## Table of density of states near the Fermi level and work function for films that contain bismuth

For 9 films that contain bismuth, the table gives the density of states near the Fermi level and work function as calculated with PBEsol in VASP.

| crystal | crystal structure | film | DOS within 0.2 eV of the Fermi level (states/eV per atom) | work function (eV) |
|---|---|---|---|---|
| Ti2Cr2BiSb3(10-10) | – | 14 Å, Bi at the surface | 0.564 | 4.616 |
| InNi3Bi(11-20) | P-6m2 | 8.5 Å | 0.701 | 4.426 |
| AuSnBi(11-20) | P3m1 | 6.3 Å | 0.527 | 4.312 |
| Nb10Bi6As9P5(010) | – | 8 Å, Bi at the surface | 0.516 | 4.244 |
| LiPd2Bi(110) | Heusler | 6.8 Å | 0.446 | 4.117 |
| CaBi2(001) | Cmcm | 11.3 Å | 0.610 | 3.814 |
| LiBi(110) | P4/mmm | 21.3 Å | 0.284 | 3.804 |
| MgBi(11-20) | – | 9 Å, Mg at the surface | 0.354 | 3.643 |
| Gd2BiO2(101) | I4/mmm | 3.7 Å | 0.326 | 3.439 |

Where the density of states near the Fermi level is higher, the work function is usually larger too. CaBi2(001) goes against this: its density of states near the Fermi level is higher than that of AuSnBi(11-20) (0.610 states/eV per atom against 0.527 states/eV per atom), yet its work function is smaller (3.814 eV against 4.312 eV). The density of states near the Fermi level ranges from 0.284 states/eV per atom for LiBi(110) to 0.701 states/eV per atom for InNi3Bi(11-20).